For this exercise we took 8 films that contain palladium and calculated their work function, surface energy, density of states near the Fermi level and maximum atomic spin moment with PBEsol, using Quantum ESPRESSO. The results are in the table.

| crystal | crystal structure | film | work function (eV) | surface energy (J/m²) | DOS within 0.2 eV of the Fermi level (states/eV per atom) | max. spin moment of an atom (μB) |
|---|---|---|---|---|---|---|
| Ni2Pd(001) | C2/c | 8.4 Å | 5.2 | 1.95 | 1.7 | 0.833 |
| CoPd(10-10) | NiAs type | 6.9 Å | 5.1 | 1.84 | 1.2 | 2.027 |
| NiPd(001) | C2/m | 13.0 Å | 5.1 | 2.11 | 1.6 | 0.894 |
| Ni5Pd2(100) | C2/m | 4.0 Å | 4.9 | 2.43 | 2.1 | 0.886 |
| MnCoNiPd(110) | Pmm2 | 4.2 Å | 4.9 | 1.98 | 1.1 | 3.595 |
| FePd(110) | P4/mmm | 9.4 Å | 4.7 | 2.19 | 0.9 | 3.160 |
| MnFeNiPd(110) | P4mm | 3.8 Å | 4.6 | 2.10 | 0.9 | 3.753 |
| Co2Pd(001) | Immm | 7.9 Å | 4.3 | 2.84 | 1.2 | 2.038 |

Next we compared the work function with the surface energy. Crystals with a larger work function mostly had a lower surface energy, though not in every case. The trend did not hold for every pair. Ni5Pd2(100) had the larger work function (4.9 eV against 4.6 eV), yet its surface energy (2.43 J/m²) was higher than that of MnFeNiPd(110) (2.10 J/m²). The highest surface energy in the table belonged to Co2Pd(001), with 2.84 J/m², and the lowest to CoPd(10-10), with 1.84 J/m².